Table: elastic constant C44, band gap, bulk modulus and elastic constant C11 for crystals of four elements

What follows are 9 crystals of four elements with their elastic constant C44, band gap, bulk modulus and elastic constant C11. Every value comes from our own r2SCAN calculations in the unnamed plane-wave code.

| crystal | structure | C44 (GPa) | band gap (eV) | bulk modulus (GPa) | C11 (GPa) |
|---|---|---|---|---|---|
| GaInAg2Te4 | I-4 | 22 | 0.7 | 44 | 57.38 |
| Mg6Zn2BN | P4/mmm | 23 | 0.0 | 62 | 131.20 |
| Sr2FeBiO6 | Fm-3m | 78 | 0.0 | 149 | 253.23 |
| Ba3ZrHf2O9 | P4/mmm | 96 | 3.9 | 168 | 333.25 |
| Mg4SiGeO8 | F-43m | 130 | 4.8 | 183 | 317.20 |
| BaCaTi2O6 | Fm-3m | 122 | 2.2 | 187 | 339.30 |
| NbWSi3Ge | P4mm | 199 | 0.0 | 196 | 331.20 |
| ZrTi2TaN4 | P4mm | 133 | 0.0 | 288 | 502.14 |
| TiTaCN | P4/mmm | 181 | 0.0 | 316 | 568.66 |

The bulk modulus ranges from 44 GPa for GaInAg2Te4 up to 316 GPa for TiTaCN. Where the elastic constant C44 is higher, the bulk modulus is usually higher too. Take Mg4SiGeO8 (elastic constant C44 130 GPa, bulk modulus 183 GPa) and BaCaTi2O6 (elastic constant C44 122 GPa, bulk modulus 187 GPa). The first has the higher elastic constant C44, but its bulk modulus is lower, which goes against the trend. The 3 crystals that contain titanium have a mean bulk modulus of 264 GPa. The others average 134 GPa.